# Table of mean nearest-neighbour distance, density of states near the Fermi level and density, crystals of four elements

Scope: 6 crystals of four elements. Quantities: mean nearest-neighbour distance, density of states near the Fermi level and density. All were calculated with PBE in GPAW.

| crystal | structure | mean nearest-neighbour distance (Å) | DOS within 0.2 eV of the Fermi level (states/eV per atom) | density (g/cm³) |
|---|---|---|---|---|
| Sr2GaCdBi4 | I-4m2 | 3.260 | 0.3 | 7.9 |
| KLaAl2Ge2 | Pmm2 | 2.782 | 0.4 | 4.1 |
| Na2TaZnO4 | P-6m2 | 2.041 | 0.1 | 5.1 |
| Al2InBSb4 | P3m1 | 2.567 | 0.1 | 4.9 |
| Ba2Hf2Te3Se3 | P-6m2 | 2.962 | 0.3 | 6.4 |
| LiCuSi2B2 | P-3m1 | 2.217 | 0.2 | 3.3 |

The trend is positive. Crystals whose density of states near the Fermi level is higher usually show a larger mean nearest-neighbour distance. KLaAl2Ge2 and Sr2GaCdBi4 do not fit. With 0.4 states/eV per atom against 0.3 states/eV per atom, KLaAl2Ge2 has the higher density of states near the Fermi level. Its mean nearest-neighbour distance, 2.782 Å, is nonetheless smaller than that of Sr2GaCdBi4, 3.260 Å. Measured volumes are usually slightly smaller than those from PBE. The calculated densities are then slightly too low.